The table lists the maximum gap near the Fermi level and outward shift of the neighbours of 11 point defects in crystals that contain bismuth, calculated with PBE in VASP.

```
crystal       crystal structure                                                                         defect  max. gap near the Fermi level (eV)  mean outward shift of neighbours (Å)
Mg2VBiO6                   Pnma                                             Bi-on-V antisite, cell of 40 atoms                                1.40                                 0.213
LuBi2ClO4                P4/mmm                                            Bi-on-Lu antisite, cell of 32 atoms                                1.33                                 0.108
CrBiO3                      R32                                                   Bi vacancy, cell of 29 atoms                                0.53                                 0.097
BiSbTe3                       –                                            Bi vacancy, sheet, cell of 19 atoms                                0.77                                 0.068
K2AgBi                     Cmcm                                                   Ag vacancy, cell of 31 atoms                                0.29                                 0.023
BiSb3Te3S3                    –                     S vacancy (next to 1 Bi and 2 Sb), sheet, cell of 19 atoms                                0.43                                 0.010
InBi2SbTe6                    –                    Te vacancy (next to 1 Bi and 2 Sb), sheet, cell of 19 atoms                                0.31                                −0.007
Bi2Sb2Te3Se3                  –                    Se vacancy (next to 3 Bi and 3 Sb), sheet, cell of 19 atoms                                0.52                                −0.021
BiSbTe2Se                     –             Sb-on-Bi antisite (next to 3 Se and 3 Te), sheet, cell of 20 atoms                                0.83                                −0.066
TlBiS2                     R-3m  Bi-on-Tl antisite, +1.5% biaxial strain in the (0001) plane, cell of 28 atoms                                0.56                                −0.253
LaBiI6                        –                                            Bi vacancy, sheet, cell of 31 atoms                                1.89                                −0.325
```

- Of the crystals listed, the Bi-on-V antisite in Mg2VBiO6 has the largest outward shift of the neighbours (0.213 Å) and the Bi vacancy in LaBiI6 the smallest (−0.325 Å).
- Within this set, knowing the outward shift of the neighbours of a crystal says little about its maximum gap near the Fermi level.
- The mean outward shift of the neighbours is 0.139 Å for the 3 crystals that contain oxygen and −0.071 Å for all others.